**Computed surface energy and work function across films that contain tungsten**

I run r2SCAN calculations in GPAW for 8 films that contain tungsten, and the table shows the resulting surface energy and work function.

| crystal | crystal structure | film | surface energy (J/m²) | work function (eV) |
|---|---|---|---|---|
| RhW(100) | Pmma | 11.0 Å | 2.589 | 4.828 |
| NbW(010) | Cmme | 6.8 Å | 2.944 | 4.740 |
| WMo3(100) | C2/m | 8.9 Å | 3.143 | 4.680 |
| TaWMo(010) | Amm2 | 4.5 Å | 3.067 | 4.600 |
| W3MoSi8(010) | Cmmm | 11.7 Å | 2.589 | 4.546 |
| WMoSi2Ge2(010) | Amm2 | 4.6 Å | 1.958 | 4.439 |
| NbWSi4(100) | Cmmm | 4.6 Å | 2.094 | 4.287 |
| WSn2(0001) | P6_222 | 12.5 Å | 0.941 | 4.165 |

- WMo3(100) has the highest surface energy in the table, 3.143 J/m², and WSn2(0001) the lowest, 0.941 J/m².
- As a rule, though not a strict one, a crystal with a larger work function also has a higher surface energy.
- RhW(100) and TaWMo(010) go against this: RhW(100) has the larger work function (4.828 eV against 4.600 eV), yet its surface energy is lower, 2.589 J/m² against 3.067 J/m².